Calculated mean nearest-neighbour distance, maximum zone-centre phonon frequency without LO shift and elastic constant C33 for crystals that contain calcium

Mean nearest-neighbour distance, maximum zone-centre phonon frequency without LO shift and elastic constant C33 were calculated for 10 crystals that contain calcium with PET-OMat-S+D3(BJ) in UPET and are collected below.

| crystal | mean nearest-neighbour distance (Å) | max. phonon at Γ, no LO shift (cm⁻¹) | C33 (GPa) |
|---|---|---|---|
| CaReH9 (P6_3/mmc) | 1.76 | 2113 | 92.8 |
| CaLiSb (P4/nmm) | 2.91 | 396 | 54.1 |
| BaCa2AsP (P4mm) | 2.85 | 325 | 43.1 |
| Ca6SeS5 (P-62m) | 2.83 | 307 | 137.2 |
| CaMg2BiAs (P3m1) | 2.80 | 264 | 69.7 |
| Ca2PI (P3m1) | 2.89 | 261 | 71.7 |
| Ca2SbI (P3m1) | 3.07 | 218 | 54.9 |
| Cs5SrCaP3 (I-4m2) | 3.42 | 212 | 36.3 |
| Ca2BiI (P3m1) | 3.11 | 209 | 47.5 |
| CsRbCa2I6 (P4/mmm) | 3.30 | 190 | 39.2 |

Crystals with a higher elastic constant C33 mostly have a smaller mean nearest-neighbour distance. Ca2SbI and BaCa2AsP go against the trend. Elastic constant C33: 54.9 GPa and 43.1 GPa. Mean nearest-neighbour distance: 3.07 Å and 2.85 Å, so the mean nearest-neighbour distance of Ca2SbI is larger. Of all entries, Ca6SeS5 has the highest elastic constant C33 and Cs5SrCaP3 the lowest (137.2 GPa and 36.3 GPa).